## Calculated values of density, formation energy and mean nearest-neighbour distance for crystals of space group P-6m2 that contain phosphorus

Calculations with PBE, performed in GPAW 26.7.0, yield the density, formation energy and mean nearest-neighbour distance of the 6 crystals of space group P-6m2 that contain phosphorus listed below.

```
crystal    density (g/cm³)  formation energy (eV/atom)  mean nearest-neighbour distance (Å)
LiCo6P4                6.5                       −0.64                               2.2647
Zn3InAs2P              5.4                       −0.06                               2.5093
Sc2AlP3                3.2                       −0.99                               2.6261
KSnPBr2                3.4                       −0.70                               2.8292
LaPbP                  7.6                       −0.53                               3.0069
Cs4SnPBr3              3.3                       −1.17                               3.3882
```

The highest formation energy in the table belongs to Zn3InAs2P, with −0.06 eV/atom, and the lowest to Cs4SnPBr3, with −1.17 eV/atom. Crystals with a higher density tend to have a higher formation energy as well. An exception is LiCo6P4 compared with Zn3InAs2P. Although LiCo6P4 has the higher density, 6.5 g/cm³ against 5.4 g/cm³, its formation energy of −0.64 eV/atom is lower than the −0.06 eV/atom of Zn3InAs2P.